The table below lists the substitution energy, change in volume per atom and distance to the site's neighbours of 10 germanium-doped crystals, as calculated with PBEsol in VASP.

| crystal | crystal structure | defect | substitution energy (eV) | change in volume (%) | mean distance to neighbours (Å) |
|---|---|---|---|---|---|
| CaAl2 | cubic Laves | Ge-doped, cell of 24 atoms | -0.33 | -0.59 | 2.84 |
| Sc3AlN4 | R-3m | Ge-doped, cell of 32 atoms | 2.89 | 0.10 | 2.10 |
| Al2Ni | CdI2 type | Ge-doped, cell of 27 atoms | 0.26 | 0.16 | 2.45 |
| AlGa2As3 | P3m1 | Ge-doped, cell of 24 atoms | 1.52 | 0.17 | 2.44 |
| SrMn2As2 | P-3m1 | Ge-doped, cell of 30 atoms | 0.98 | 0.20 | 2.41 |
| Si | R-3 | Ge-doped, cell of 32 atoms | 0.16 | 0.42 | 2.42 |
| LaRu2Si2 | I4/mmm | Ge-doped, cell of 25 atoms | 0.51 | 0.55 | 2.44 |
| Ga3Sb2As | Imm2 | Ge-doped, cell of 30 atoms | 1.03 | 0.78 | 2.63 |
| Al3Ga3In2N8 | Pm | Ge-doped, cell of 32 atoms | 3.51 | 1.25 | 1.93 |
| AlPO4 | I-4 | Ge-doped, cell of 30 atoms | 6.04 | 4.76 | 1.74 |

In general, a larger distance to the site's neighbours goes together with a lower substitution energy. Compare Ge-doped Ga3Sb2As with Ge-doped Si. The distance to the site's neighbours is larger for Ge-doped Ga3Sb2As (2.63 Å, against 2.42 Å), while the substitution energy of Ge-doped Ga3Sb2As is higher (1.03 eV, against 0.16 eV). Of the crystals listed, Ge-doped AlPO4 has the highest substitution energy, 6.04 eV, and Ge-doped CaAl2 the lowest, -0.33 eV. All defects considered are neutral. Their energies are given for atoms exchanged with the pure elements.